Density of states near the Fermi level and work function across films that contain tin

For 16 films that contain tin, we calculated the density of states near the Fermi level and work function with r2SCAN in VASP, and the results are gathered in the table below. The crystal structures used here had been relaxed beforehand with PBE.

```
crystal          crystal structure                     film  DOS within 0.2 eV of the Fermi level (states/eV per atom)  work function (eV)
Si2GeSnC2(100)               I-4m2                    5.3 Å                                                       0.43                5.05
Cu3Sn(100)                    Pmmn                    8.7 Å                                                       0.30                4.66
YAuSn(10-10)                P6_3mc                   12.2 Å                                                       0.42                4.58
CuAuSnBi(11-20)               P3m1                    6.7 Å                                                       0.52                4.53
ZrSn2(010)                    Fddd                   12.1 Å                                                       0.49                4.47
PdSn4(001)                    Ccce                    9.8 Å                                                       0.54                4.42
Ni3Ag2Sn2(001)                C2/m                    5.1 Å                                                       0.86                4.39
NaSn2As2(11-20)               R-3m                    4.1 Å                                                       0.42                4.36
PtSn4(001)                    Ccce                    6.5 Å                                                       0.48                4.33
GeSn(010)                     Fmmm                    8.2 Å                                                       0.50                4.32
Mn3Sn(0001)               P6_3/mmc                    6.5 Å                                                       0.85                4.22
LuAuSn(110)           half-Heusler                   11.8 Å                                                       0.37                4.15
AuSn2(100)                    Pbca                    7.1 Å                                                       0.42                4.14
SnBi(100)                    I-4m2                   12.4 Å                                                       0.48                4.08
In4Au3Sn8(001)                   –  10 Å, In at the surface                                                       0.39                3.94
Sc2Ni2Sn(100)               P4/mbm                   10.7 Å                                                       0.52                3.23
```

Among these crystals, Si2GeSnC2(100) has the largest work function, at 5.05 eV, and Sc2Ni2Sn(100) the smallest work function, at 3.23 eV. Knowing the work function of a crystal here tells us little about its density of states near the Fermi level.